Calculated minimum direct gap and ionisation energy across films with (11-20) faces

For 14 films with (11-20) faces, the minimum direct gap and ionisation energy listed here were calculated with HSEsol, using VASP 6.6.1. Before these calculations, the structures were relaxed with another method, PBE.

| crystal | crystal structure | film | minimum direct gap (eV) | ionisation energy (eV) |
|---|---|---|---|---|
| CaGa2P2(11-20) | P6_3/mmc | 7.7 Å | 1.04 | 3.98 |
| AlGa2Sb2As(11-20) | P3m1 | 8.6 Å | 1.49 | 5.26 |
| InSb(11-20) | wurtzite | 7.0 Å | 1.61 | 5.35 |
| AlIn2As3(11-20) | P3m1 | 8.5 Å | 1.69 | 5.56 |
| Al2InP2N(11-20) | P3m1 | 7.5 Å | 1.86 | 5.78 |
| Al2CS(11-20) | R3m | 6.9 Å | 1.93 | 5.38 |
| GaAlAs2(11-20) | R3m | 8.1 Å | 2.07 | 5.64 |
| Sc2AlInN4(11-20) | P3m1 | 5.2 Å | 2.19 | 5.11 |
| Al5AsP4(11-20) | R3m | 7.9 Å | 2.22 | 6.16 |
| CuAgBr2(11-20) | R3m | 8.4 Å | 2.40 | 6.43 |
| Al2SbAs(11-20) | P3m1 | 4.2 Å | 2.45 | 5.94 |
| Cd2SeS(11-20) | P3m1 | 6.4 Å | 2.71 | 6.61 |
| ZnTe(11-20) | wurtzite | 8.7 Å | 2.79 | 5.98 |
| ZnCdTe2(11-20) | P3m1 | 4.5 Å | 3.17 | 6.21 |

A higher ionisation energy is, for the most part, accompanied by a larger minimum direct gap. An exception appears with AlIn2As3(11-20) and Sc2AlInN4(11-20). Although AlIn2As3(11-20) has the higher ionisation energy (5.56 eV against 5.11 eV), its minimum direct gap of 1.69 eV is smaller than the 2.19 eV of Sc2AlInN4(11-20).

A further exception is found for CuAgBr2(11-20) and ZnTe(11-20). CuAgBr2(11-20) has the higher ionisation energy (6.43 eV against 5.98 eV), yet its minimum direct gap of 2.40 eV is smaller than the 2.79 eV of ZnTe(11-20). At the top of the range in minimum direct gap stands ZnCdTe2(11-20) with 3.17 eV, while CaGa2P2(11-20), with 1.04 eV, sits at the bottom.